Table of Fermi velocity and lattice parameter a for crystals of space group Fm-3m

The Fermi velocity and lattice parameter a shown here for 16 crystals of space group Fm-3m come from r2SCAN calculations run in GPAW 26.7.0. The mean atomic mass column comes straight from the chemical formula, not from the calculations.

| crystal | mean Fermi velocity (×10⁵ m/s) | mean atomic mass (u) | a (Å) |
|---|---|---|---|
| Sr3Ga | 3.9 | 83.15 | 8.45 |
| Ca3In | 4.2 | 58.76 | 8.04 |
| Ca3Al | 4.1 | 36.80 | 7.94 |
| Ca3Ga | 4.0 | 47.49 | 7.86 |
| Na3Hg | 8.1 | 67.39 | 7.64 |
| LaMg3 | 6.1 | 52.96 | 7.50 |
| Na3Au | 8.3 | 66.48 | 7.26 |
| YCd3 | 9.0 | 106.53 | 7.12 |
| Au3Sn | 11.4 | 177.41 | 6.78 |
| Ag3Sn | 12.1 | 110.58 | 6.73 |
| CdAu3 | 14.6 | 175.83 | 6.64 |
| Au3Ge | 12.0 | 165.88 | 6.61 |
| Pd3Sn | 8.8 | 109.49 | 6.37 |
| Cu3Sn | 13.1 | 77.34 | 6.09 |
| Ni3Sn | 4.8 | 73.70 | 5.87 |
| AlCu3 | 12.3 | 54.41 | 5.79 |

At 14.6 ×10⁵ m/s, the Fermi velocity of CdAu3 is the highest Fermi velocity here. The lowest Fermi velocity is that of Sr3Ga, at 3.9 ×10⁵ m/s. The Fermi velocity and the lattice parameter a mostly move in opposite directions, so a higher Fermi velocity usually means a smaller lattice parameter a. Au3Sn doesn't follow this tendency: its Fermi velocity is higher than that of Ni3Sn (11.4 ×10⁵ m/s against 4.8 ×10⁵ m/s), yet its lattice parameter a is larger (6.78 Å against 5.87 Å). The same happens with Ag3Sn and Pd3Sn: Ag3Sn has the higher Fermi velocity, 12.1 ×10⁵ m/s versus 8.8 ×10⁵ m/s, while its lattice parameter a is larger, 6.73 Å versus 6.37 Å.